Using GPAW 26.7.0 with PBE, we computed the density, formation energy, elastic constant C44 and volume per atom of 11 crystals that contain sulfur. The results are listed in the table. With PBE, volumes tend to be slightly too large and densities slightly too low.

```
crystal,density (g/cm³),formation energy (eV/atom),C44 (GPa),volume per atom (Å³)
CdHgSeS (P3m1),6.21,-0.4122,12.6,28.33
Cd2HgSeS2 (P3m1),5.73,-0.4928,13.8,27.46
MgHgS2 (P3m1),4.80,-0.8007,14.5,25.01
GeSnS2 (R3m),4.62,-0.3113,26.0,22.96
Zn2SeS (P-4m2),4.60,-0.7580,40.9,21.81
ZnCd2S3 (P3m1),4.47,-0.6881,18.0,23.91
KTaAg2S4 (I-42m),4.47,-0.7297,10.2,26.20
MgCdS2 (R3m),3.41,-1.0446,16.1,24.47
Rb4SnS4 (P-43m),3.07,-0.9632,5.2,35.35
SiS2 (I-42d),2.21,-0.6261,28.9,23.14
LiAlS2 (R3m),2.01,-1.1493,12.9,20.27
```

The elastic constant C44 ranged from 5.2 GPa for Rb4SnS4 to 40.9 GPa for Zn2SeS. Crystals with a higher elastic constant C44 tended to have a smaller volume per atom. An exception to this was ZnCd2S3: its elastic constant C44 (18.0 GPa) was higher than that of LiAlS2 (12.9 GPa), but its volume per atom (23.91 Å³) was larger than that of LiAlS2 (20.27 Å³).